Using the unnamed code at the r2SCAN+SOC level, we have calculated the shear modulus, mean nearest-neighbour distance and bulk modulus of 7 crystals with the rock-salt structure, and the table below sets them side by side.

| crystal | shear modulus (GPa) | mean nearest-neighbour distance (Å) | bulk modulus (GPa) |
|---|---|---|---|
| SnTe | 29.9 | 3.184 | 43.89 |
| SnSe | 32.0 | 3.007 | 53.47 |
| InAs | 33.3 | 2.841 | 72.49 |
| InP | 43.1 | 2.746 | 85.68 |
| InN | 109.6 | 2.327 | 185.80 |
| HfN | 165.2 | 2.262 | 283.65 |
| NbC | 209.7 | 2.241 | 312.49 |

The shear modulus ranges from 29.9 GPa for SnTe up to 209.7 GPa for NbC. If we sort the crystals by mean nearest-neighbour distance, they stand in exactly the reverse order of the one obtained by sorting them by shear modulus, without a single exception. Along InN 109.6 GPa, InP 43.1 GPa, InAs 33.3 GPa, where only one element changes and it descends its group, the shear modulus decreases at every step.